Calculated volume per atom and lattice parameter b for crystals of space group P2/m

The table lists the volume per atom and lattice parameter b of 16 crystals of space group P2/m, calculated with rev-vdW-DF2 in CP2K 2026.2.

| crystal | volume per atom (Å³) | b (Å) |
|---|---|---|
| Ti6TaWC8 | 10.25 | 3.072 |
| HfTi2NbN4 | 10.37 | 3.081 |
| HfTiNb2N4 | 10.61 | 3.095 |
| NbAlBi2Cl2 | 26.09 | 3.226 |
| PtReS4 | 18.13 | 3.344 |
| TaSnS4 | 22.07 | 3.565 |
| TaGaSe4 | 23.77 | 3.589 |
| PtSnS4 | 20.89 | 3.668 |
| ZrSnS4 | 22.87 | 3.690 |
| TaSnSe4 | 25.65 | 3.704 |
| GeSnSe2S2 | 23.65 | 3.709 |
| HfSnSe2S2 | 24.60 | 3.761 |
| HfPdSe4 | 23.41 | 3.767 |
| ZrHfTe2Se2 | 28.44 | 3.865 |
| Sn4Te2SeS | 30.17 | 4.401 |
| InAu2PdSn4 | 24.92 | 4.440 |

Crystals with a larger volume per atom tend to have a larger lattice parameter b. NbAlBi2Cl2 and HfPdSe4 run against this tendency. Although the volume per atom of NbAlBi2Cl2 is larger, 26.09 Å³ as against 23.41 Å³, its lattice parameter b (3.226 Å) is smaller than that of HfPdSe4 (3.767 Å).